I ran r2SCAN calculations in GPAW for 7 films that contain silver, and the table collects the resulting ionisation energy and band gap. The structures themselves come from an earlier relaxation with PBEsol.

\begin{tabular}{lrrrr}
\hline
crystal & crystal structure & film & ionisation energy (eV) & band gap (eV) \\
\hline
LiAgCl2(110) & – & 7 Å, Ag at the surface & 6.18 & 2.464 \\
AgCl(001) & rock salt & 5.4 Å & 5.90 & 1.863 \\
AgGaS2(110) & I-42d & 10.0 Å & 6.17 & 2.096 \\
Cu4Ag2S3(001) & – & 8 Å, Ag at the surface & 3.88 & 0.850 \\
Li8Ag2O5(111) & – & 13 Å, Ag at the surface & 4.60 & 0.272 \\
K2AgF3(110) & – & 11 Å, Ag at the surface & 6.50 & 2.475 \\
CaAgSb(010) & Pnma & 4.6 Å & 4.01 & 0.735 \\
\hline
\end{tabular}

Crystals with a higher ionisation energy mostly turn out to have a larger band gap as well. Li8Ag2O5(111) and Cu4Ag2S3(001) break the pattern. With 4.60 eV, Li8Ag2O5(111) has the higher ionisation energy (against 3.88 eV for Cu4Ag2S3(001)), while its band gap of 0.272 eV is smaller than the 0.850 eV of Cu4Ag2S3(001).